Calculated maximum shift of a host atom, defect formation energy and outward shift of the neighbours for 10 nitrogen vacancies follow. Method: SevenNet-l3i5, program: SevenNet 0.13.0.

| crystal | crystal structure | defect | max. shift of a host atom (Å) | defect formation energy (eV) | mean outward shift of neighbours (Å) |
|---|---|---|---|---|---|
| NbN | NiAs type | N vacancy, cell of 35 atoms | 0.032 | 1.88 | -0.01 |
| Ti2NbN3 | I4/mmm | N vacancy (next to 4 Nb and 2 Ti), cell of 29 atoms | 0.046 | 1.49 | -0.02 |
| Hf3TiN4 | Pm-3m | N vacancy (next to 4 Hf and 2 Ti), cell of 31 atoms | 0.052 | 2.84 | -0.02 |
| TaNb2N3 | P-6m2 | N vacancy (next to 6 Nb), +1.5% biaxial strain in the (0001) plane, cell of 23 atoms | 0.058 | 3.62 | 0.03 |
| ScAl3N4 | Pm-3m | N vacancy (next to 4 Al and 2 Sc), cell of 31 atoms | 0.136 | 4.54 | 0.02 |
| AlIn5N6 | P3m1 | N vacancy (site 5 of 6), cell of 35 atoms | 0.152 | 1.70 | -0.12 |
| YScN2 | P4/mmm | N vacancy (next to 2 Sc and 4 Y), cell of 31 atoms | 0.170 | 2.90 | 0.10 |
| AlBN2 | P3m1 | N vacancy (next to 1 B), cell of 35 atoms | 0.187 | 4.25 | 0.04 |
| Ga3In2N5 | R3m | N vacancy (site 1 of 5), cell of 29 atoms | 0.194 | 1.26 | -0.13 |
| ZnSiN2 | P3m1 | N vacancy (next to 1 Si), −0.75% biaxial strain in the (0001) plane, cell of 35 atoms | 0.256 | 1.06 | -0.03 |

A larger outward shift of the neighbours generally goes with a higher defect formation energy, though not in every case. Compare the N vacancy in YScN2 and the N vacancy in ScAl3N4: outward shift of the neighbours is 0.10 Å and 0.02 Å, defect formation energy is 2.90 eV and 4.54 eV. So the N vacancy in YScN2 has the larger outward shift of the neighbours but the lower defect formation energy.

Defects here carry no charge. Energies are given for atoms exchanged with the pure elements.